# Change in volume per atom and distance to the site's neighbours in point defects in crystals that contain oxygen

The table holds the change in volume per atom and distance to the site's neighbours of 11 point defects in crystals that contain oxygen. All values are my own calculations with SevenNet-l3i5, run in SevenNet.

| crystal | crystal structure | defect | change in volume (%) | mean distance to neighbours (Å) |
|---|---|---|---|---|
| Bi2SeO2 | I4/mmm | Ge-doped, cell of 25 atoms | 4.875 | 2.77 |
| Hf4S7O | P1 | 14.3% Cl | 1.488 | 2.68 |
| ZnO | P4_2/mnm | P-doped, cell of 32 atoms | 2.956 | 2.26 |
| ZrO2 | P2_1/c | Ag-doped, cell of 24 atoms | 1.247 | 2.26 |
| Sr4SnO6 | R-3c | Pb-doped, cell of 44 atoms | 0.949 | 2.21 |
| BaZrO3 | cubic perovskite | 8.33% N | 0.946 | 2.16 |
| SrCaCu2O4 | I4/mmm | 25% Au | 4.181 | 2.07 |
| MgZn5O6 | Cm | 10% Fe | 0.554 | 2.04 |
| ZnWO4 | P2/c | Mo-doped, cell of 24 atoms | -0.220 | 1.97 |
| WO3 | P4/ncc | 25% V | -1.723 | 1.85 |
| WMoO6 | P4/nmm | N-doped, cell of 32 atoms | 0.412 | 1.76 |

The largest change in volume per atom here belongs to Ge-doped Bi2SeO2, at 4.875 %. At the other end is WO3 with 25% V, with -1.723 %. I see the distance to the site's neighbours and the change in volume per atom rising together in most cases: a crystal with a larger distance to the site's neighbours usually has a larger change in volume per atom.

Compare Ag-doped ZrO2 with SrCaCu2O4 with 25% Au: the first has the larger distance to the site's neighbours (2.26 Å against 2.07 Å) and still the smaller change in volume per atom (1.247 % against 4.181 %). The 3 crystals that contain tungsten have a mean change in volume per atom of -0.510 %, the others one of 2.150 %.